Below are the mean nearest-neighbour distance, density of states near the Fermi level and work function for 14 films with (111) faces, calculated with PBEsol as implemented in GPAW.

| crystal | crystal structure | film | mean nearest-neighbour distance (Å) | DOS within 0.2 eV of the Fermi level (states/eV per atom) | work function (eV) |
|---|---|---|---|---|---|
| CoSi2(111) | fluorite | 12.3 Å | 2.29 | 0.521 | 5.075 |
| Cu(111) | fcc | 8.3 Å | 2.51 | 0.333 | 4.892 |
| LiScIr6(111) | – | 9 Å, Li at the surface | 2.66 | 0.998 | 4.840 |
| Ti2Al3Ir3(111) | – | 9 Å, Ir at the surface | 2.57 | 0.742 | 4.552 |
| Al3Co(111) | Cu3Au type | 13.0 Å | 2.57 | 0.453 | 4.335 |
| Ga2Au(111) | antifluorite | 10.5 Å | 2.64 | 0.440 | 4.326 |
| Li2InCd(111) | – | 8 Å, In at the surface | 2.83 | 0.441 | 4.291 |
| W(111) | bcc | 10.9 Å | 2.60 | 0.471 | 4.230 |
| Sn(111) | fcc | 16.4 Å | 3.27 | 0.566 | 4.149 |
| Zr3Cd(111) | – | 8 Å, Cd at the surface | 3.05 | 1.512 | 4.074 |
| Zr9Al2Cd(111) | – | 8 Å, Al at the surface | 3.03 | 1.742 | 4.041 |
| TiZn3(111) | Cu3Au type | 6.7 Å | 2.68 | 0.904 | 4.009 |
| Ta(111) | bcc | 7.6 Å | 2.69 | 1.189 | 3.831 |
| LaIn3(111) | Cu3Au type | 8.2 Å | 3.19 | 0.888 | 3.559 |

The work function is largest for CoSi2(111), at 5.075 eV, and smallest for LaIn3(111), at 3.559 eV. Crystals with a larger work function tend to have a smaller mean nearest-neighbour distance, though the trend is not strict.

This does not hold for Sn(111) and Ta(111): the work function of Sn(111) is larger (4.149 eV compared with 3.831 eV), but its mean nearest-neighbour distance is larger, 3.27 Å against 2.69 Å. The same happens with LiScIr6(111) and Al3Co(111), where LiScIr6(111) has a larger work function of 4.840 eV against 4.335 eV for Al3Co(111) and still ends up with a larger mean nearest-neighbour distance, 2.66 Å as opposed to 2.57 Å.